Here are volume per atom and band gap for 17 crystals of three elements. All values come from RPBE calculations run in ABINIT.

```
crystal,volume per atom (Å³),band gap (eV)
SrMgF4 (P4/mmm),14.1,5.8
Mg2SeS (P3m1),25.7,2.8
GaAlN2 (P-4m2),11.5,2.5
YTaO4 (P-4m2),12.0,2.5
SrMgBr4 (P4/mmm),32.0,2.0
ScAlN2 (P-6m2),12.0,1.7
Al4As3P (P-43m),23.3,1.5
Al4AsP3 (P-43m),21.9,1.4
Al2AsP (P-4m2),22.6,1.4
ScInN2 (P3m1),15.7,1.3
TiPtSi (half-Heusler),17.4,0.9
B2PN (P3m1),8.9,0.6
YAlN2 (P-6m2),14.4,0.3
Si2GeSn (R3m),25.7,0.0
Ni2SeS (P-6m2),15.0,0.0
Al2PN (P3m1),15.4,0.0
MoSiGe (I4mm),14.7,0.0
```

In this table, volume per atom and band gap don't show any clear relation. Splitting the table: the 3 crystals that contain magnesium average 3.5 eV in band gap, the rest 1.0 eV.